Below are 11 films that contain nitrogen with their ionisation energy and electron affinity. All values were calculated with PBEsol using VASP. All calculations use structures relaxed earlier with PBE.

| crystal | crystal structure | film | ionisation energy (eV) | electron affinity (eV) |
|---|---|---|---|---|
| NbNO(110) | I4_1md | 7.0 Å | 6.4 | 4.54 |
| GaN(10-10) | wurtzite | 5.6 Å | 5.8 | 4.01 |
| Al2PN(11-20) | P3m1 | 3.5 Å | 5.7 | 3.15 |
| AlBPN(11-20) | P3m1 | 9.5 Å | 5.1 | 3.52 |
| Sc2GaN3(10-10) | P-3m1 | 8.2 Å | 4.3 | 3.51 |
| B6As2PN3(10-10) | P31m | 13.4 Å | 4.3 | 4.03 |
| Sc2AlN3(10-10) | P-3m1 | 10.8 Å | 4.0 | 3.07 |
| ScN(001) | rock salt | 6.8 Å | 3.6 | 3.48 |
| Sc3AlN4(010) | C2/m | 7.8 Å | 3.5 | 2.92 |
| YSc2N3(010) | Immm | 7.0 Å | 3.4 | 3.28 |
| NbN(110) | I4_1md | 6.2 Å | 3.0 | 2.89 |

The largest electron affinity in the table belongs to NbNO(110) (4.54 eV), the smallest to NbN(110) (2.89 eV). Where the electron affinity is larger, the ionisation energy is mostly higher too. Sc2GaN3(10-10) goes against this: its electron affinity is larger than that of Al2PN(11-20) (3.51 eV against 3.15 eV), yet its ionisation energy is lower (4.3 eV against 5.7 eV).